Computed density of states near the Fermi level, elastic constant C11 and elastic constant C44 of crystals of space group P-62m

For 8 crystals of space group P-62m, the density of states near the Fermi level, elastic constant C11 and elastic constant C44 given below were calculated with PBEsol using the unnamed plane-wave code.

| crystal | DOS within 0.2 eV of the Fermi level (states/eV per atom) | C11 (GPa) | C44 (GPa) |
|---|---|---|---|
| W6Si2Ge | 0.600 | 279.1 | 112 |
| Ta2WN3 | 0.489 | 491.7 | 164 |
| ZrHfSn | 0.503 | 201.3 | 71 |
| YAgGe | 0.147 | 162.4 | 71 |
| YAgSn | 0.160 | 133.1 | 59 |
| ZrTiGe | 0.633 | 254.8 | 103 |
| TaMoSi | 0.354 | 413.2 | 153 |
| YAgSi | 0.165 | 168.8 | 77 |

The elastic constant C11 and the elastic constant C44 tend to rise together in this table. One departure from the trend concerns ZrHfSn and YAgSi. The elastic constant C11 is 201.3 GPa for ZrHfSn and 168.8 GPa for YAgSi, while the elastic constant C44 is 71 GPa and 77 GPa respectively, so the elastic constant C44 of ZrHfSn is lower. The elastic constant C44 decreases steadily down the group in the series YAgSi 77 GPa, YAgGe 71 GPa, YAgSn 59 GPa.